Survey of change in volume per atom and distance to the site's neighbours across zirconium-doped crystals

The change in volume per atom and distance to the site's neighbours tabulated here were calculated for 10 zirconium-doped crystals. The calculations used PBEsol and were run in the unnamed plane-wave code.

| crystal | crystal structure | defect | change in volume (%) | mean distance to neighbours (Å) |
|---|---|---|---|---|
| SrHfTiPbO6 | Pmm2 | Zr-doped, cell of 40 atoms | 0.3 | 2.078 |
| TaBiO4 | P-1 | Zr-doped, cell of 24 atoms | −0.3 | 2.098 |
| Y3Sc4N7 | C2/m | Zr-doped, cell of 42 atoms | −0.1 | 2.260 |
| Hf3TiC4 | C2/m | Zr-doped, cell of 32 atoms | 0.3 | 2.302 |
| InAs | zinc blende | Zr-doped, cell of 54 atoms | 0.4 | 2.607 |
| Ir | fcc | Zr-doped, cell of 27 atoms | 1.3 | 2.721 |
| ZnTe | zinc blende | Zr-doped, cell of 32 atoms | 2.3 | 2.800 |
| TaAl3 | I4/mmm | Zr-doped, cell of 36 atoms | 1.1 | 2.840 |
| HfTiGa2As2 | C2 | Zr-doped, cell of 36 atoms | 1.1 | 2.869 |
| Nb | bcc | Zr-doped, cell of 32 atoms | 0.7 | 2.890 |

The distance to the site's neighbours and the change in volume per atom broadly rise together: entries whose distance to the site's neighbours is larger mostly have a change in volume per atom that is larger too. One departure from the trend involves Zr-doped Nb and Zr-doped Ir. The distance to the site's neighbours is 2.890 Å for Zr-doped Nb and 2.721 Å for Zr-doped Ir, whereas the change in volume per atom is 0.7 % and 1.3 % respectively, so the change in volume per atom of Zr-doped Nb is smaller despite its larger distance to the site's neighbours. The largest change in volume per atom in the table belongs to Zr-doped ZnTe (2.3 %). The smallest change in volume per atom belongs to Zr-doped TaBiO4 (−0.3 %).